PW91 calculations performed in SIESTA provide the volume per atom and density of the 9 crystals of three elements collected here.

| crystal | volume per atom (Å³) | density (g/cm³) |
|---|---|---|
| WSiC2 (P3m1) | 11.87 | 8.253 |
| K10IN3 (P-6m2) | 36.92 | 1.799 |
| Mg2AsI (P3m1) | 27.89 | 3.728 |
| CoCu9Pt2 (P4/mmm) | 12.49 | 11.313 |
| Al2NiAg (R3m) | 15.03 | 6.089 |
| HfTiO4 (Pc) | 11.05 | 7.274 |
| Al3NiCu (P3m1) | 14.50 | 4.654 |
| Ge6Se5S (C2/m) | 23.02 | 5.187 |
| AlInO3 (R3c) | 10.56 | 5.972 |

The highest density in the table belongs to CoCu9Pt2 (11.313 g/cm³), the lowest density to K10IN3 (1.799 g/cm³). A larger volume per atom is, for most entries, accompanied by a lower density. This does not apply to every pair. CoCu9Pt2 has a larger volume per atom than AlInO3 (12.49 Å³ and 10.56 Å³) and nevertheless a higher density (11.313 g/cm³ and 5.972 g/cm³). Although CoCu9Pt2 has the larger volume per atom, it is the denser of the two, because its atoms are heavier on average: 85.1 u against 38.0 u for AlInO3. Since density is the mean atomic mass divided by the volume per atom, this accounts for the difference entirely.